For 16 crystals that contain platinum, density, mean nearest-neighbour distance and formation energy were computed using PBEsol in GPAW, and the results are collected below. The column for mean atomic mass is taken from the formula of each crystal. Calculations of this kind do not show whether all of these crystals can be made. Some exist only on paper.

```
crystal	structure	mean atomic mass (u)	density (g/cm³)	mean nearest-neighbour distance (Å)	formation energy (eV/atom)
AlCu9Pt2	P4/mmm	82.42	11.14	2.57	-0.152
Pt6SiGe2	P-6	149.31	16.55	2.47	-0.474
Ag2Au3Pt4Sn3	P-3m1	161.92	15.41	2.76	-0.171
MnNi6Pt	P4/mmm	75.27	11.09	2.49	-0.045
PdPtSe2S2	P-1	87.26	7.01	2.30	-0.289
Li3AgPt2H4	C2	52.29	8.56	1.83	-0.348
PdPt3Se4S4	P-1	94.65	7.45	2.30	-0.291
Pt2Si	Pnma	139.41	15.96	2.37	-0.648
Pt2Si3	P-3m1	94.88	9.93	2.48	-0.367
Zn3Al2Pt3	R3m	104.42	10.92	2.49	-0.435
FePt	CsCl type	125.46	15.14	2.61	-0.004
VPt3	Cu3Au type	159.05	18.19	2.74	-0.441
Sc2PtSnO6	P-6m2	49.97	6.63	2.06	-2.071
Y2Pt2BiSb	R3m	149.79	10.45	2.82	-1.149
CoPtSi2	Pmn2_1	77.55	9.72	2.32	-0.664
BaPtGe	P2_13	135.01	8.76	2.69	-0.892
```

Between Li3AgPt2H4 (1.83 Å) and Y2Pt2BiSb (2.82 Å) lies the whole spread of mean nearest-neighbour distance in this table. Crystals with a larger mean nearest-neighbour distance mostly have a higher mean atomic mass as well, though not in every case. AlCu9Pt2 and Pt2Si go against this: AlCu9Pt2 has the larger mean nearest-neighbour distance (2.57 Å against 2.37 Å), yet its mean atomic mass is lower, 82.42 u against 139.41 u. Here too the tendency breaks down. With 2.49 Å, MnNi6Pt has a larger mean nearest-neighbour distance than PdPt3Se4S4 (2.30 Å). Its mean atomic mass of 75.27 u is nonetheless lower than the 94.65 u found for PdPt3Se4S4. For Pt6SiGe2 the mean nearest-neighbour distance is 2.47 Å and for MnNi6Pt it is 2.49 Å, nearly equal. The mean atomic mass, however, is 149.31 u for Pt6SiGe2 and 75.27 u for MnNi6Pt.